Each of the 15 crystals of space group C2/m in the table has its maximum zone-centre phonon frequency without LO shift, bulk modulus and effective hole mass listed, as calculated with PBE in the unnamed code.

<table>
<tr><th>crystal</th><th>max. phonon at Γ, no LO shift (cm⁻¹)</th><th>bulk modulus (GPa)</th><th>hole mass (mₑ)</th></tr>
<tr><td>InCu7O4</td><td>626.28</td><td>80.2</td><td>1.462</td></tr>
<tr><td>Cd2P2O7</td><td>1036.60</td><td>103.4</td><td>1.627</td></tr>
<tr><td>Sr4AlSbO8</td><td>741.29</td><td>112.0</td><td>2.684</td></tr>
<tr><td>MgSiO3</td><td>1005.77</td><td>115.7</td><td>2.775</td></tr>
<tr><td>Sr4NbAlO8</td><td>740.13</td><td>120.6</td><td>3.053</td></tr>
<tr><td>Mg4Zn3O7</td><td>544.15</td><td>155.8</td><td>1.463</td></tr>
<tr><td>Sc2Si2O7</td><td>1111.36</td><td>158.2</td><td>3.296</td></tr>
<tr><td>Y2Sc3InN6</td><td>581.11</td><td>174.3</td><td>0.498</td></tr>
<tr><td>Y2Sc3GaN6</td><td>596.65</td><td>176.5</td><td>0.423</td></tr>
<tr><td>Sc4In3N7</td><td>557.33</td><td>180.1</td><td>0.490</td></tr>
<tr><td>Sc5In2N7</td><td>602.33</td><td>186.5</td><td>0.872</td></tr>
<tr><td>Sc4InN5</td><td>580.86</td><td>189.8</td><td>0.516</td></tr>
<tr><td>Sc4GaN5</td><td>604.55</td><td>196.7</td><td>0.441</td></tr>
<tr><td>Sc4Al3InN8</td><td>680.36</td><td>200.1</td><td>0.464</td></tr>
<tr><td>Sc4AlGaN6</td><td>658.59</td><td>205.7</td><td>0.540</td></tr>
</table>

Sc2Si2O7 tops the table in effective hole mass with 3.296 mₑ, while Y2Sc3GaN6 comes last with 0.423 mₑ. Crystals with a higher bulk modulus mostly have a smaller effective hole mass. An exception appears with Sc2Si2O7 (bulk modulus 158.2 GPa, effective hole mass 3.296 mₑ) and InCu7O4 (bulk modulus 80.2 GPa, effective hole mass 1.462 mₑ): the crystal with the higher bulk modulus, Sc2Si2O7, has the larger effective hole mass. Likewise, Sc4AlGaN6 has a higher bulk modulus than Y2Sc3GaN6 (205.7 GPa and 176.5 GPa), but the effective hole mass of Sc4AlGaN6 is larger, at 0.540 mₑ for Sc4AlGaN6 against 0.423 mₑ for Y2Sc3GaN6. Averaged over the 7 crystals that contain oxygen, the effective hole mass is 2.337 mₑ, against 0.530 mₑ for the rest.